**Band gap and effective electron mass of crystals of three elements**

The band gap and effective electron mass below are computed values. We got them with PBE+D4 in VASP 6.6.1, for 12 crystals of three elements. We didn't relax the structures in this step. They'd been relaxed with PBE before. Don't count the mean atomic mass as a result. It comes from the formula alone.

| crystal | structure | band gap (eV) | mean atomic mass (u) | electron mass (mₑ) |
|---|---|---|---|---|
| Al2GaN3 | P6_3mc | 3.0 | 27.62 | 0.25 |
| AsH4F | P6_3mc | 4.9 | 16.33 | 0.60 |
| LiAlS2 | R3m | 1.5 | 24.51 | 0.27 |
| MgSiO3 | C2/m | 4.4 | 20.08 | 0.42 |
| Mg4As2O9 | P-3c1 | 3.1 | 26.07 | 0.37 |
| Zn4CdO5 | Cm | 0.3 | 45.39 | 0.07 |
| AlInO3 | R3 | 2.3 | 37.96 | 0.26 |
| KH3F4 | R-3c | 7.3 | 14.76 | 0.61 |
| CaClF | P4/nmm | 5.7 | 31.51 | 0.71 |
| Mg4CdO5 | Cm | 1.9 | 28.96 | 0.31 |
| CaMgH4 | P2_1/m | 2.4 | 11.40 | 0.78 |
| CsRbI2 | R-3m | 3.8 | 118.04 | 0.35 |

The band gap runs from 0.3 eV for Zn4CdO5 up to 7.3 eV for KH3F4. Now compare the band gap with the effective electron mass. A larger band gap mostly comes with a larger effective electron mass. The trend isn't perfect. Compare MgSiO3 with CaMgH4. Band gap: 4.4 eV and 2.4 eV. Effective electron mass: 0.42 mₑ and 0.78 mₑ. So MgSiO3 has the larger band gap, but its effective electron mass is smaller.